Point defects in crystals that contain tellurium compared by substitution energy, change in volume per atom, density of states near the Fermi level and distance to the site's neighbours

The table lists the substitution energy, change in volume per atom, density of states near the Fermi level and distance to the site's neighbours of 7 point defects in crystals that contain tellurium. All values were calculated with r2SCAN+D3(BJ)-ATM in the unnamed plane-wave code.

```
crystal   crystal structure                      defect  substitution energy (eV)  change in volume (%)  DOS within 0.4 eV of the Fermi level (states/eV per atom)  mean distance to neighbours (Å)
TaMoTeS3               P3m1  In-doped, cell of 24 atoms                      3.59                  2.65                                                        0.2                             2.60
Hf3Te2S4               P3m1  Ta-doped, cell of 36 atoms                      2.60                 −1.24                                                        0.3                             2.51
ZrTe                WC type   I-doped, cell of 36 atoms                      1.24                  0.16                                                        0.3                             2.94
Pt3Te4                 R-3m   I-doped, cell of 28 atoms                      0.46                  0.83                                                        0.3                             2.79
PtTeS                 P-3m1  Sb-doped, cell of 24 atoms                      0.11                 −0.07                                                        0.4                             2.66
TiTe2             CdI2 type  Zr-doped, cell of 27 atoms                     −0.54                  1.64                                                        0.4                             2.86
Hf5Te4                 I4/m  Cl-doped, cell of 27 atoms                      0.49                 −1.45                                                        0.5                             2.80
```

Substitution energy and density of states near the Fermi level mostly run in opposite directions. A higher substitution energy usually comes with a lower density of states near the Fermi level. Compare Cl-doped Hf5Te4 with Sb-doped PtTeS. The substitution energy of Cl-doped Hf5Te4 is higher, at 0.49 eV against 0.11 eV. But its density of states near the Fermi level is higher, at 0.5 states/eV per atom against 0.4 states/eV per atom. The mean substitution energy is 2.10 eV among the 3 crystals that contain sulfur and 0.41 eV among the remaining ones. For substitution energy, In-doped TaMoTeS3 stands at the top with 3.59 eV. Zr-doped TiTe2 stands at the bottom with −0.54 eV.

Defect energies are for neutral defects, with atoms exchanged with the pure elements.